Crystals of space group P4/mmm: Fermi velocity, minimum optical phonon frequency and elastic constant C12

For 9 crystals of space group P4/mmm, I computed the Fermi velocity, minimum optical phonon frequency and elastic constant C12 with SIESTA at the PBE level, and the results are collected in the following table.

```
crystal  mean Fermi velocity (×10⁵ m/s)  min. optical phonon at Γ (cm⁻¹)  C12 (GPa)
HfTaC2                              7.9                              159     182.48
NbCoRu2                             3.6                              133     202.58
LiHgO                               8.6                              126       7.11
CoRu2W                              3.8                              121     210.34
HgRu2Si                             3.1                               97     141.26
MgHgS2                              4.7                               73      47.66
La2ZnAu                             3.4                               61      52.41
Au2BrCl                             2.3                             −106      56.08
ZnCuO2                              5.9                             −270     216.68
```

ZnCuO2 has the highest elastic constant C12 in the table, at 216.68 GPa, while LiHgO has the lowest, at 7.11 GPa. The elastic constant C12 does not follow the Fermi velocity in any evident way here. Taking the 3 crystals that contain ruthenium as a group, I obtain a mean elastic constant C12 of 184.73 GPa, against 93.74 GPa for all other entries. Negative entries in this table of phonon frequencies denote imaginary frequencies, and they show that the structure is not stable as given.